For 10 crystals of two elements, the net spin moment per atom and band gap were calculated with r2SCAN. The calculations were run in GPAW, and the results are collected in the table. All structures had been relaxed beforehand, with rev-vdW-DF2. Unlike the other columns, the mean atomic mass follows directly from the formula.

```
crystal  structure  net moment per atom (μB)  mean atomic mass (u)  band gap (eV)
MnI2     CdI2 type                      1.67                102.91            1.9
MnCl3          R-3                      1.00                 40.32            0.0
FeCl2    CdI2 type                      1.33                 42.25            0.0
MnTe2    CdI2 type                      1.04                103.38            0.0
MnTe2     P6_3/mmc                      1.01                103.38            0.0
CoI2     CdI2 type                      1.00                104.24            0.4
NiBr2         R-3m                      0.67                 72.83            1.7
NiI2     CdI2 type                      0.67                104.16            1.0
ReTe2    CdI2 type                      0.50                147.14            0.0
CuCl2         C2/m                      0.00                 44.82            0.7
```

Between band gap and net spin moment per atom, no clear connection can be made out for these crystals. The 3 crystals that contain tellurium have a mean band gap of 0.0 eV, the others one of 0.8 eV.